## Summary: electron affinity, band gap and ionisation energy of single layers

I calculated the electron affinity, band gap and ionisation energy of 9 single layers with MS2, using GPAW, and the values are collected below. Before these calculations, the structures were relaxed with PBEsol.

\begin{tabular}{lrrr}
\hline
crystal & electron affinity (eV) & band gap (eV) & ionisation energy (eV) \\
\hline
Zr3SeS5 & 5.239 & 1.3 & 6.5 \\
ZrSeS & 5.196 & 0.9 & 6.1 \\
MoS2 & 4.304 & 1.8 & 6.1 \\
Hf3SnSe7S & 5.482 & 0.4 & 5.9 \\
ZrSe2 & 5.153 & 0.6 & 5.8 \\
P & 3.977 & 1.3 & 5.2 \\
CrSiTe3 & 4.485 & 0.6 & 5.1 \\
MgO & 1.817 & 3.2 & 5.0 \\
As & 3.744 & 0.6 & 4.3 \\
\hline
\end{tabular}

Most crystals with a larger electron affinity also have a higher ionisation energy. Compared with MoS2, ZrSe2 has a larger electron affinity (5.153 eV against 4.304 eV) and still an ionisation energy that is lower (5.8 eV against 6.1 eV).